The table lists substitution energy and density of states near the Fermi level for 15 point defects in crystals that contain iridium, calculated with PBEsol in VASP.

```
crystal,crystal structure,defect,substitution energy (eV),DOS within 0.4 eV of the Fermi level (states/eV per atom)
LaGa2PtIr,Cmme,"Au-doped, cell of 30 atoms",0.767,0.52
Ti3IrSi4,Pm,"Al-doped, cell of 32 atoms",0.748,0.56
TiIrO4,Cmmm,"N-doped, cell of 24 atoms",3.357,0.39
Ni2Ir3RuSi3,P3m1,"Ag-doped, cell of 36 atoms",1.580,0.69
YIr2Si2,P4/nmm,"Ta-doped, cell of 30 atoms",2.952,0.45
ScIr2,cubic Laves,"Y-doped, cell of 24 atoms",-0.178,0.79
Pt7Ir,Cmmm,"Ag-doped, cell of 32 atoms",-0.154,1.42
Ir5Sn7,I4mm,"In-doped, cell of 36 atoms",0.434,0.40
HfTiIr2Si4,Pm,"Pd-doped, cell of 32 atoms",-0.037,0.50
VIr,P4/mmm,"W-doped, cell of 32 atoms",0.495,1.02
BaIr2P2,I4/mmm,"Rb-doped, cell of 25 atoms",1.417,0.43
PtIr7,Cmmm,"Pd-doped, cell of 32 atoms",0.129,1.02
TaIrSi,Pnma,"Au-doped, cell of 24 atoms",2.055,0.37
Ir,fcc,"Mn-doped, cell of 27 atoms",-0.776,0.86
SrIr2,cubic Laves,"Ag-doped, cell of 24 atoms",-0.073,0.84
```

A higher density of states near the Fermi level tends to go with a lower substitution energy, with some exceptions. The trend does not hold for Ag-doped Ni2Ir3RuSi3 and In-doped Ir5Sn7. Ag-doped Ni2Ir3RuSi3 has the higher density of states near the Fermi level, 0.69 states/eV per atom against 0.40 states/eV per atom, but its substitution energy is higher, 1.580 eV against 0.434 eV. The substitution energy ranges from -0.776 eV for Mn-doped Ir to 3.357 eV for N-doped TiIrO4. All defects are neutral. Their energies are for atoms exchanged with the pure elements.